Elastic constant C12 and transverse speed of sound of crystals of three elements

Here we compare elastic constant C12 and transverse speed of sound for 8 crystals of three elements. The values come from calculations with revPBE+D3(BJ), run in CP2K.

```
crystal          structure  C12 (GPa)  transverse speed of sound (km/s)
AlInO3                 R32        162                               3.9
ZnGeP2               I-42d         62                               3.5
AlBSb2               P-4m2         22                               3.0
ZnSnP2               I-42d         57                               3.0
AlIn2Sb3              P3m1         32                               2.1
Cd2SeS               P-4m2         36                               1.6
CsPbBr3   cubic perovskite          6                               1.5
Cd5TeSe4             I-4m2         33                               1.4
```

Elastic constant C12 spans from 6 GPa for CsPbBr3 to 162 GPa for AlInO3. So AlInO3 has the highest elastic constant C12 and CsPbBr3 the lowest elastic constant C12. In most cases, the transverse speed of sound is higher when the elastic constant C12 is higher. This is a tendency, not a law. Take Cd2SeS and AlBSb2. Cd2SeS has the higher elastic constant C12, 36 GPa against 22 GPa. But its transverse speed of sound is lower, 1.6 km/s against 3.0 km/s.